Point defects in crystals that contain germanium compared by maximum atomic spin moment and maximum gap near the Fermi level

The rows hold 7 point defects in crystals that contain germanium. Their maximum atomic spin moment and maximum gap near the Fermi level are calculated values, obtained with DD-r2SCANH in the unnamed plane-wave code. Before these calculations, each structure was relaxed with r2SCAN.

| crystal | crystal structure | defect | max. spin moment of an atom (μB) | max. gap near the Fermi level (eV) |
|---|---|---|---|---|
| CdGeP2 | I-42d | 6.25% Si | 0.26 | 0.8 |
| MgGeP2 | I-42d | Sn-doped, cell of 32 atoms | 0.24 | 1.1 |
| GeSe2 | I-42d | Bi-doped, cell of 48 atoms | 0.15 | 1.2 |
| GeS2 | Fdd2 | Bi-doped, cell of 36 atoms | 0.26 | 1.8 |
| GeO2 | Pbcn | Li-doped, cell of 24 atoms | 0.76 | 2.1 |
| Ge2N2O | Cmc2_1 | In-doped, cell of 40 atoms | 0.66 | 3.0 |
| CaTiGeO5 | C2/c | In-doped, cell of 32 atoms | 0.34 | 3.9 |

The maximum gap near the Fermi level ranges from 0.8 eV for CdGeP2 with 6.25% Si to 3.9 eV for In-doped CaTiGeO5. Maximum gap near the Fermi level and maximum atomic spin moment go together, as a rule. A larger maximum gap near the Fermi level mostly comes with a larger maximum atomic spin moment.

Exceptions exist. Take Bi-doped GeSe2: its maximum gap near the Fermi level, 1.2 eV, is larger than that of CdGeP2 with 6.25% Si, 0.8 eV. Yet its maximum atomic spin moment, 0.15 μB, is smaller than that of CdGeP2 with 6.25% Si, 0.26 μB. The mean maximum gap near the Fermi level is 3.0 eV for the 3 crystals that contain oxygen, and 1.2 eV for the rest.